Calculations with PBEsol in VASP 6.6.1 gave the linear thermal expansion coefficient at 300 K, density and entropy at 298 K of 8 crystals of three elements shown in the table.

```
crystal           linear thermal expansion at 300 K (×10⁻⁶/K)  density (g/cm³)  entropy at 298 K (J/(K·mol of atoms))
Cu2HgI4 (P-42m)                                         13.84              6.2                                  50.53
La4PS3 (Pm-3m)                                           9.31              5.7                                  32.82
Al3GaAu2 (Pn-3m)                                        11.29              8.3                                  32.69
Sc3SnB (Pm-3m)                                           8.87              4.5                                  27.48
In2BP3 (I-4m2)                                           5.16              4.6                                  26.40
GaAlP2 (R3m)                                             4.68              3.2                                  24.09
YTi3N4 (Pm-3m)                                           9.83              5.7                                  18.39
ZrTi2C3 (Immm)                                           5.86              5.7                                  14.44
```

The largest value of density belongs to Al3GaAu2 (8.3 g/cm³), the smallest to GaAlP2 (3.2 g/cm³). Linear thermal expansion coefficient at 300 K and density tend to rise together across the table. The tendency does not hold for Cu2HgI4 compared with Al3GaAu2. Although Cu2HgI4 has the larger linear thermal expansion coefficient at 300 K (13.84 ×10⁻⁶/K, against 11.29 ×10⁻⁶/K for Al3GaAu2), its density of 6.2 g/cm³ is lower than the 8.3 g/cm³ of Al3GaAu2. Mean density: 4.5 g/cm³ for the 3 crystals that contain phosphorus, 6.1 g/cm³ for the rest.